Point defects in crystals that contain aluminium compared by density of states near the Fermi level and change in volume per atom

Here we have 18 point defects in crystals that contain aluminium. For each one, the density of states near the Fermi level and change in volume per atom were calculated with PBE in GPAW 26.7.0.

```
crystal     crystal structure                                             defect  DOS within 0.4 eV of the Fermi level (states/eV per atom)  change in volume (%)
AlRu                   P4/mmm      25% Ga, +3% biaxial strain in the (001) plane                                                      0.789                 0.198
VAl                    P4/mmm                                           12.5% Ga                                                      0.763                -0.198
Al                   P6_3/mmc                         Pb-doped, cell of 36 atoms                                                      0.408                 3.035
Ti3Al2W3C4              P-3m1                                           16.7% Fe                                                      0.399                -0.254
Al7Cd                    P2/m                                           7.14% Zn                                                      0.396                -0.230
Al2Cu            antifluorite                                           12.5% Co                                                      0.352                -0.566
AlCo2Si2                P-3m1                         Ga-doped, cell of 30 atoms                                                      0.338                 0.252
ScAl3                  P4/mmm  4.17% Ge, −1.5% biaxial strain in the (001) plane                                                      0.337                 0.315
Al5Cu3                   Pmm2                                             20% Ga                                                      0.328                 0.837
Ti2AlW2C3                P3m1                                           16.7% Ge                                                      0.311                -0.267
AlCu3                  P4/mmm                         Cd-doped, cell of 32 atoms                                                      0.296                 1.585
AlAg                  WC type                                           12.5% Pd                                                      0.266                -1.782
AlCu                   P4/mmm                         Ag-doped, cell of 32 atoms                                                      0.262                -0.350
Al5CuMo2               P4/mmm                                            12.5% V                                                      0.247                -0.299
Li3Al2                   R-3m                         Pb-doped, cell of 35 atoms                                                      0.187                 1.979
MgAl3B8                P6/mmm                                            12.5% C                                                      0.142                 3.210
SrCaAl4Si4               P2/m                                           12.5% In                                                      0.137                 1.869
AlInBAs3                 P3m1                         Cd-doped, cell of 24 atoms                                                      0.108                -1.304
```

The change in volume per atom and the density of states near the Fermi level do not track each other here. Knowing one tells you little about the other. AlRu with 25% Ga has the highest density of states near the Fermi level here, 0.789 states/eV per atom. Cd-doped AlInBAs3 has the lowest, 0.108 states/eV per atom.